### Reading a table of films that contain sulfur: electron affinity, surface energy and band gap

The table below lists the electron affinity, surface energy and band gap of 17 films that contain sulfur, all calculated with PBEsol in Quantum ESPRESSO.

| crystal | crystal structure | film | electron affinity (eV) | surface energy (J/m²) | band gap (eV) |
|---|---|---|---|---|---|
| Ag2GeS3(100) | Cmc2_1 | 11.7 Å | 4.55 | 0.169 | 1.055 |
| RbAuS(100) | Cmcm | 9.9 Å | 2.33 | 0.192 | 1.833 |
| Sn2TeS(11-20) | R-3m | 4.3 Å | 3.68 | 0.225 | 1.109 |
| PbSO3(001) | Pnma | 13.5 Å | 2.60 | 0.247 | 3.480 |
| Sb2TeSeS(010) | P2_1/m | 8.1 Å | 3.84 | 0.292 | 1.128 |
| CuBS2(110) | I-42d | 3.5 Å | 3.77 | 0.335 | 2.107 |
| CdHgS2(11-20) | R3m | 6.2 Å | 4.43 | 0.363 | 1.251 |
| Zn4CdSeS4(11-20) | R3m | 3.9 Å | 3.50 | 0.366 | 2.506 |
| Cd3SeS2(010) | Imm2 | 18.8 Å | 4.71 | 0.428 | 1.054 |
| MgZnHgS3(11-20) | P3m1 | 6.0 Å | 3.98 | 0.444 | 1.941 |
| ZnS(10-10) | wurtzite | 13.1 Å | 3.74 | 0.480 | 2.230 |
| MgCd2S3(11-20) | P3m1 | 8.2 Å | 4.08 | 0.484 | 2.092 |
| Li2S(110) | antifluorite | 4.0 Å | 1.79 | 0.536 | 3.442 |
| BaS2(010) | C2/c | 7.0 Å | 2.22 | 0.667 | 1.179 |
| La2SO6(001) | C2/c | 11.9 Å | 0.96 | 0.789 | 3.957 |
| Mg2SeS(11-20) | R-3m | 9.4 Å | 3.82 | 0.926 | 1.075 |
| GaCu2BS4(100) | I-4 | 7.6 Å | 4.17 | 1.126 | 1.230 |

Setting the surface energy against the band gap, we find no consistent pattern in these crystals. Looking down the surface energy column, the values run from 0.169 J/m² for Ag2GeS3(100) up to 1.126 J/m² for GaCu2BS4(100). A near match in surface energy between CdHgS2(11-20) and Zn4CdSeS4(11-20) (0.363 J/m² against 0.366 J/m²) does not carry over to the band gap, which is 1.251 eV for CdHgS2(11-20) and 2.506 eV for Zn4CdSeS4(11-20).